The table lists the Poisson's ratio, density and lattice parameter a of 6 crystals of the Cu3Au type that contain scandium, calculated with MACE-MPA-0 in MACE. No calculation is needed for the mean atomic mass, which follows from the formula.

```
crystal,Poisson's ratio,density (g/cm³),a (Å),mean atomic mass (u)
ScGa3,0.281,6.007,4.126,63.5
ScNi3,0.296,7.176,3.712,55.3
ScZr3,0.307,5.716,4.524,79.7
LaSc3,0.251,4.105,4.802,68.4
ScPt3,0.311,16.099,4.021,157.5
ScIn3,0.306,6.929,4.536,97.4
```

Where the Poisson's ratio is higher, the mean atomic mass is mostly higher too. ScNi3 departs from this pattern relative to LaSc3. Its Poisson's ratio is higher, 0.296 against 0.251, while its mean atomic mass is lower, 55.3 u against 68.4 u. ScPt3 has the highest Poisson's ratio, 0.311, while LaSc3 has the lowest, 0.251.